The following table gathers 12 crystals that contain oxygen. For each of them, the mean nearest-neighbour distance, formation energy, maximum zone-centre phonon frequency without LO shift and minimum optical phonon frequency were obtained by calculation with SevenNet-0+D3(BJ) in SevenNet 0.13.0.

```
crystal    structure  mean nearest-neighbour distance (Å)  formation energy (eV/atom)  max. phonon at Γ, no LO shift (cm⁻¹)  min. optical phonon at Γ (cm⁻¹)
MgZnSn2O6         R3                                 2.05                     -1.9365                                601.89                           124.52
ZrTiPb2O6     P2_1/c                                 2.12                     -2.4437                                777.44                          -194.76
ZrSiN2O           Cc                                 1.74                     -1.8143                                988.83                           109.54
TiP2O6F2       P-3m1                                 1.56                     -2.6113                               1097.51                           -39.64
ZrTiPb2O6     P4/mmm                                 2.16                     -2.4090                                735.79                          -211.99
LaYAl2O6       P-3m1                                 1.95                     -3.2542                                870.92                            98.70
LiTaO3           R-3                                 1.96                     -2.7447                                761.93                           101.96
LuAlSi2O7       C2/m                                 1.70                     -3.1634                               1044.97                            47.64
CaSc2ZrO6     P4/mmm                                 2.13                     -2.9247                                810.20                          -292.66
LiLa4AgO8       Cmmm                                 2.10                     -2.7151                                662.68                          -129.72
ScAlCu2O4       C2/m                                 1.88                     -2.2357                                703.54                            95.96
ZrPbI2O2        P4mm                                 2.58                     -1.9201                                432.60                            51.45
```

Crystals with a higher maximum zone-centre phonon frequency without LO shift tend to have a smaller mean nearest-neighbour distance, though the rule is not without exceptions. CaSc2ZrO6 is an exception: its maximum zone-centre phonon frequency without LO shift is higher than that of ScAlCu2O4 (810.20 cm⁻¹ against 703.54 cm⁻¹), yet its mean nearest-neighbour distance is larger, 2.13 Å against 1.88 Å. The largest mean nearest-neighbour distance in the table belongs to ZrPbI2O2 (2.58 Å), the smallest to TiP2O6F2 (1.56 Å). The reader should read any negative entry in the table as an imaginary frequency, and an imaginary frequency means that the structure, as given, is not stable.